**Calculated formation energy and mean nearest-neighbour distance of crystals of space group P3m1 that contain nitrogen**

I calculated the formation energy and mean nearest-neighbour distance of 13 crystals of space group P3m1 that contain nitrogen with PET-OMat-S, using UPET 0.3.1, and put the results in the table below. The average atomic mass is fixed by the formula, so it doesn't depend on the calculations.

<table>
<tr><th>crystal</th><th>formation energy (eV/atom)</th><th>mean nearest-neighbour distance (Å)</th><th>mean atomic mass (u)</th></tr>
<tr><td>BeSiN2</td><td>-1.125</td><td>1.7299</td><td>16.28</td></tr>
<tr><td>HfTaCrN3</td><td>-1.070</td><td>2.1515</td><td>75.58</td></tr>
<tr><td>Al3Ga5N8</td><td>-0.867</td><td>1.9301</td><td>33.85</td></tr>
<tr><td>VW3CN3</td><td>-0.430</td><td>2.1597</td><td>82.06</td></tr>
<tr><td>B4AsN3</td><td>-0.369</td><td>1.6288</td><td>20.02</td></tr>
<tr><td>Ga4PN3</td><td>-0.310</td><td>2.0175</td><td>43.99</td></tr>
<tr><td>CrW3CN3</td><td>-0.283</td><td>2.1465</td><td>82.19</td></tr>
<tr><td>AlGa3In4N8</td><td>-0.274</td><td>2.0318</td><td>50.47</td></tr>
<tr><td>AlIn2AsN2</td><td>-0.103</td><td>2.1507</td><td>59.93</td></tr>
<tr><td>Ga8Sb3As4N</td><td>-0.102</td><td>2.4501</td><td>77.30</td></tr>
<tr><td>In4B4As3PN4</td><td>-0.089</td><td>1.8403</td><td>50.89</td></tr>
<tr><td>ZrCdSbN</td><td>-0.047</td><td>2.2800</td><td>84.85</td></tr>
<tr><td>Ga4In8Sb10PN</td><td>-0.028</td><td>2.6606</td><td>102.50</td></tr>
</table>

Crystals with a higher mean atomic mass mostly have a larger mean nearest-neighbour distance as well, though not in every case. One case that doesn't fit is CrW3CN3 compared with HfTaCrN3. The mean atomic mass of CrW3CN3 is 82.19 u and that of HfTaCrN3 is 75.58 u, but the mean nearest-neighbour distance of CrW3CN3 (2.1465 Å) is smaller than the 2.1515 Å of HfTaCrN3. Of all the entries, Ga4In8Sb10PN comes out with the largest mean nearest-neighbour distance (2.6606 Å), while the smallest mean nearest-neighbour distance belongs to B4AsN3 (1.6288 Å).

As a caveat, this kind of calculation can't tell which of these crystals can be made, and a few exist only on paper.